# A table of films that contain tungsten with their surface energy and density of states near the Fermi level

The table lists 16 films that contain tungsten with their surface energy and density of states near the Fermi level. All values were calculated with PBEsol in GPAW 26.7.0.

```
crystal,crystal structure,film,surface energy (J/m²),DOS within 0.2 eV of the Fermi level (states/eV per atom)
HfWN2(10-10),P-3m1,10.1 Å,0.605,0.336
HfWO4(100),Cmmm,6.8 Å,0.838,0.313
Ga5W2(100),P4/mbm,4.5 Å,1.571,0.414
TaWN2(11-20),P3m1,4.5 Å,1.590,0.365
WMoN2(11-20),P3m1,7.3 Å,1.605,0.473
WMoGe2(10-10),P-3m1,5.4 Å,1.651,0.610
WMoO4(100),Cmmm,3.5 Å,1.860,0.819
TiWSi2Ge2(110),F222,6.2 Å,2.154,0.577
W2MoSi4Ge2(100),Fmm2,6.9 Å,2.292,0.738
VWMoSi6(100),Fmm2,4.5 Å,2.326,0.680
TaWMoSi6(100),Fmm2,4.6 Å,2.343,0.645
W2MoSi6(100),C2/m,15.7 Å,2.752,0.340
AgW3(111),Cu3Au type,6.9 Å,2.804,1.279
TaWMo2(110),Heusler,4.5 Å,3.134,0.915
WMo3(110),P4/mmm,6.7 Å,3.321,0.990
WMo2(10-10),CdI2 type,7.7 Å,3.467,0.880
```

- AgW3(111) has the highest density of states near the Fermi level in the table, at 1.279 states/eV per atom. HfWO4(100) has the lowest density of states near the Fermi level, at 0.313 states/eV per atom.
- On the whole, a crystal with a higher density of states near the Fermi level also has a higher surface energy. This is a tendency, not a law.
- WMoGe2(10-10) is an exception. Its density of states near the Fermi level is higher than that of W2MoSi6(100) (0.610 states/eV per atom against 0.340 states/eV per atom). Yet its surface energy is lower: 1.651 J/m² against 2.752 J/m².
- Another counter-example is WMoO4(100) compared with TaWMoSi6(100). The higher density of states near the Fermi level belongs to WMoO4(100), with 0.819 states/eV per atom against 0.645 states/eV per atom. Even so, WMoO4(100) has a surface energy of 1.860 J/m², which is lower than the 2.343 J/m² of TaWMoSi6(100).
- Compare HfWN2(10-10) and W2MoSi6(100). The density of states near the Fermi level is nearly equal, 0.336 states/eV per atom against 0.340 states/eV per atom, but the surface energy is not: 0.605 J/m² for HfWN2(10-10), 2.752 J/m² for W2MoSi6(100).